A look at crystals with the fcc structure through their Fermi velocity and Poisson's ratio

None of the numbers in this table were measured. They are the Fermi velocity and Poisson's ratio of 6 crystals with the fcc structure, computed with revPBE in SIESTA.

| crystal | mean Fermi velocity (×10⁵ m/s) | Poisson's ratio |
|---|---|---|
| Pt | 3.93 | 0.403 |
| Ag | 14.05 | 0.361 |
| Au | 13.56 | 0.418 |
| Co | 3.71 | 0.300 |
| Ni | 2.78 | 0.302 |
| Cu | 11.19 | 0.344 |

The Fermi velocity ranges from 2.78 ×10⁵ m/s for Ni up to 14.05 ×10⁵ m/s for Ag. The Poisson's ratio and the Fermi velocity are broadly linked, in that crystals with a higher Poisson's ratio mostly show a higher Fermi velocity. One exception is Pt. Its Poisson's ratio of 0.403 is higher than the 0.361 of Ag, but its Fermi velocity, at 3.93 ×10⁵ m/s, is lower than that of Ag, at 14.05 ×10⁵ m/s.